## Films with (100) faces that contain oxygen: ionisation energy, electron affinity, surface energy and band gap

Listed here are 9 films with (100) faces that contain oxygen with their ionisation energy, electron affinity, surface energy and band gap, as calculated with PBEsol in VASP.

| crystal | crystal structure | film | ionisation energy (eV) | electron affinity (eV) | surface energy (J/m²) | band gap (eV) |
|---|---|---|---|---|---|---|
| KLaHf2O6(100) | I-42m | 5.7 Å | 5.3 | 1.56 | 1.08 | 3.734 |
| Sr2HfSnO6(100) | I4/m | 5.7 Å | 5.4 | 2.49 | 1.14 | 2.947 |
| CaLi2GeO4(100) | I-42m | 12.8 Å | 7.1 | 3.50 | 1.04 | 3.553 |
| LaInO3(100) | Pnma | 8.9 Å | 5.7 | 3.57 | 1.08 | 2.129 |
| Sr2MgWO6(100) | I4/m | 11.1 Å | 5.5 | 3.59 | 1.40 | 1.879 |
| YVO4(100) | I4_1/amd | 10.7 Å | 7.3 | 4.57 | 0.56 | 2.738 |
| NbCrO4(100) | I-4m2 | 7.7 Å | 4.9 | 4.61 | 0.81 | 0.266 |
| InHO2(100) | Pmn2_1 | 4.9 Å | 6.1 | 4.64 | 1.38 | 1.477 |
| SiGeSn2O8(100) | Cmm2 | 9.6 Å | 7.1 | 6.13 | 1.14 | 0.917 |

On the whole, the band gap is smaller where the electron affinity is larger. CaLi2GeO4(100) has a larger electron affinity than Sr2HfSnO6(100) (3.50 eV against 2.49 eV), yet its band gap is larger: 3.553 eV against 2.947 eV. Compare YVO4(100) and NbCrO4(100): similar electron affinity, 4.57 eV and 4.61 eV, but distinctly different band gap, 2.738 eV and 0.266 eV.